### Results for elemental crystals, density of states near the Fermi level and Fermi velocity

Calculated density of states near the Fermi level and Fermi velocity are given for 14 elemental crystals. The calculations were done with WC+SOC in Elk. Before these calculations, the structures had been relaxed with PBE.

```
crystal	structure	DOS within 0.2 eV of the Fermi level (states/eV per atom)	mean Fermi velocity (×10⁵ m/s)
Ru	bcc	2.0	3.5
Ni	bcc	1.8	2.5
Ni	fcc	1.7	2.8
Co	bcc	1.5	3.2
Ta	fcc	1.3	5.1
Co	fcc	1.2	3.6
Ru	fcc	1.1	6.7
Fe	bcc	1.0	3.8
Sb	fcc	0.7	13.2
Bi	Pm-3m	0.6	11.9
In	Pm-3m	0.6	12.9
Au	fcc	0.3	12.5
Ag	bcc	0.3	13.6
Ag	fcc	0.3	13.8
```

In most cases, a higher density of states near the Fermi level goes with a lower Fermi velocity. Exceptions may occur. Against this tendency, the Fermi velocity of Ru (bcc) (3.5 ×10⁵ m/s) is higher than that of Ni (fcc) (2.8 ×10⁵ m/s), although Ru (bcc) has a higher density of states near the Fermi level (2.0 states/eV per atom against 1.7 states/eV per atom). A further exception is given by Sb and Au. The density of states near the Fermi level of Sb is higher, 0.7 states/eV per atom compared with 0.3 states/eV per atom. Its Fermi velocity, however, is higher: 13.2 ×10⁵ m/s for Sb, 12.5 ×10⁵ m/s for Au.